### Results for crystals that contain aluminium: minimum optical phonon frequency and refractive index

The table below lists the minimum optical phonon frequency and refractive index of 12 crystals that contain aluminium. I calculated all values with r2SCAN in the unnamed code.

| crystal | structure | min. optical phonon at Γ (cm⁻¹) | long-wavelength refractive index |
|---|---|---|---|
| Al2Ga2As3P | P-4m2 | 76 | 3.06 |
| AlGa5P6 | C222 | 103 | 3.00 |
| Al3Ga2AsP4 | R3m | 59 | 2.89 |
| Al5GaAs3P3 | P3m1 | 52 | 2.85 |
| Al3AgAs2Se2 | P-4m2 | 38 | 2.66 |
| AlCuS2 | P6_3/mmc | 26 | 2.50 |
| YAl2GaN4 | Pm | 125 | 2.30 |
| YAl3Ga2N6 | P3m1 | 36 | 2.30 |
| AlAgO2 | P3m1 | -41 | 2.24 |
| AlCdNO | Pmc2_1 | 70 | 2.18 |
| Na2Al2SeS3 | C2 | 84 | 1.98 |
| Al2Ga2SiO8 | C2/m | 163 | 1.78 |

I find the highest minimum optical phonon frequency for Al2Ga2SiO8 (163 cm⁻¹) and the lowest for AlAgO2 (-41 cm⁻¹). In this table I find no clear relation between the refractive index and the minimum optical phonon frequency. The mean minimum optical phonon frequency is 88 cm⁻¹ among the 7 crystals that contain gallium and 35 cm⁻¹ among the others. The phonon frequencies in the table include a negative value. By convention this denotes an imaginary frequency, and an imaginary frequency shows that the structure is not stable as given.